Band gap, formation energy and volume per atom of crystals that contain tin

The table lists band gap, formation energy and volume per atom for 10 crystals that contain tin. All values were calculated with LAK in VASP 6.6.1.

| crystal | structure | band gap (eV) | formation energy (eV/atom) | volume per atom (Å³) |
|---|---|---|---|---|
| GeSnC2 | P-4m2 | 2.026 | 0.6173 | 14.4 |
| BaSnB2O6 | R-3 | 4.663 | -2.6958 | 13.1 |
| Cd2SnPbP4 | I-4 | 0.364 | -0.1137 | 27.6 |
| SnS2 | Fd-3m | 1.847 | -0.5169 | 24.1 |
| Nb3Sn | Pm-3n | 0.000 | -0.2119 | 19.7 |
| CoSn | P6/mmm | 0.000 | 0.2783 | 17.4 |
| MgSn2O5 | Cmcm | 2.802 | -2.2375 | 13.1 |
| Ba2ZrSnO6 | P4/mmm | 4.046 | -3.1309 | 14.8 |
| HfSnO3 | R3m | 3.296 | -2.8477 | 14.6 |
| GeSn | I-4m2 | 0.000 | 0.4336 | 24.7 |

The table shows a tendency: a larger volume per atom goes mostly with a smaller band gap. Cd2SnPbP4 and Nb3Sn go against this. Cd2SnPbP4 has the larger volume per atom (27.6 Å³ against 19.7 Å³), yet its band gap is larger: 0.364 eV against 0.000 eV. Mean volume per atom: 13.9 Å³ for the 4 crystals that contain oxygen, 21.3 Å³ for the others.